# Calculated maximum atomic spin moment and density of states near the Fermi level for point defects in crystals that contain cobalt

Using the unnamed code with r2SCAN, the maximum atomic spin moment and density of states near the Fermi level were calculated for 8 point defects in crystals that contain cobalt. The table shows the results. The crystal structures were relaxed beforehand with PBEsol, a different method from the one used for these values.

\begin{tabular}{lrrrr}
\hline
crystal & crystal structure & defect & max. spin moment of an atom (μB) & DOS within 0.4 eV of the Fermi level (states/eV per atom) \\
\hline
LiCo2 & P6\_3/mmc & 4.17\% Ni & 1.95 & 0.7 \\
CoNiPd2 & Pmm2 & 25\% Fe & 3.32 & 0.8 \\
CoPdSi & P-62m & Al-doped, cell of 27 atoms & 1.25 & 0.5 \\
HfCoNiSi2 & C2/m & Au-doped, cell of 30 atoms & 0.97 & 0.4 \\
Co5Pd & Cm & Pd-on-Co antisite (site 2 of 5), cell of 36 atoms & 1.98 & 0.8 \\
CoNi4Ru3 & P2/m & Cu-doped, cell of 32 atoms & 2.11 & 1.1 \\
TaCo6W & P-6m2 & N interstitial, cell of 25 atoms & 0.81 & 0.6 \\
Co5Cu & Pmn2\_1 & 5\% Fe & 2.88 & 0.7 \\
\hline
\end{tabular}

In most cases, a crystal with a larger maximum atomic spin moment also has a higher density of states near the Fermi level. The tendency does not hold for Co5Cu with 5% Fe and the Pd-on-Co antisite in Co5Pd: Co5Cu with 5% Fe has the larger maximum atomic spin moment, 2.88 μB against 1.98 μB, but a lower density of states near the Fermi level, 0.7 states/eV per atom against 0.8 states/eV per atom. The density of states near the Fermi level ranges from 0.4 states/eV per atom for Au-doped HfCoNiSi2 to 1.1 states/eV per atom for Cu-doped CoNi4Ru3.